For 13 crystals that contain arsenic, the minimum direct gaps were calculated with LDA. The calculations were performed with SIESTA 5.4.2, and the results are collected in the table. All calculations were performed on structures previously relaxed with PBEsol. The column for the mean atomic mass contains no calculated results, since this quantity is determined by the formula.

```
crystal	mean atomic mass (u)	minimum direct gap (eV)
Na3AsSe3 (P2_13)	54.40	2.025
Al2InAs3 (P3m1)	65.59	0.852
AlGa4As4P (Cm)	63.65	0.953
PtAs2 (Pa-3)	114.97	0.937
Al3In2AsP4 (R3m)	50.94	1.660
AlGa4As3P2 (I-4m2)	59.26	1.224
Ga2AsP (P-4m2)	61.34	1.082
Al5GaAs6 (Pm)	54.51	1.417
Al2GaAs2P (P3m1)	50.75	1.350
Al3GaAs3P (R3m)	50.80	1.227
Ba5As3H (P6_3/mcm)	101.38	0.459
Zn2As2O7 (C2/m)	35.69	2.193
Ga2AsP (R3m)	61.34	0.997
```

The minimum direct gaps and mean atomic masses in the table are broadly anticorrelated: crystals with a larger minimum direct gap mostly show a lower mean atomic mass. Counter to this tendency, the mean atomic mass of Na3AsSe3 (54.40 u) is higher than that of Al2GaAs2P (50.75 u), even though the minimum direct gap of Na3AsSe3 is larger (2.025 eV vs 1.350 eV). A further exception is found for Al5GaAs6 and Al3GaAs3P: Al5GaAs6 has the larger minimum direct gap of the two (1.417 eV against 1.227 eV), yet its mean atomic mass (54.51 u) is higher than that of Al3GaAs3P (50.80 u). The minimum direct gap of AlGa4As4P is 0.953 eV, close to the 0.937 eV of PtAs2, whereas the mean atomic mass is 63.65 u for AlGa4As4P and 114.97 u for PtAs2. The minimum direct gap ranges from 0.459 eV for Ba5As3H to 2.193 eV for Zn2As2O7.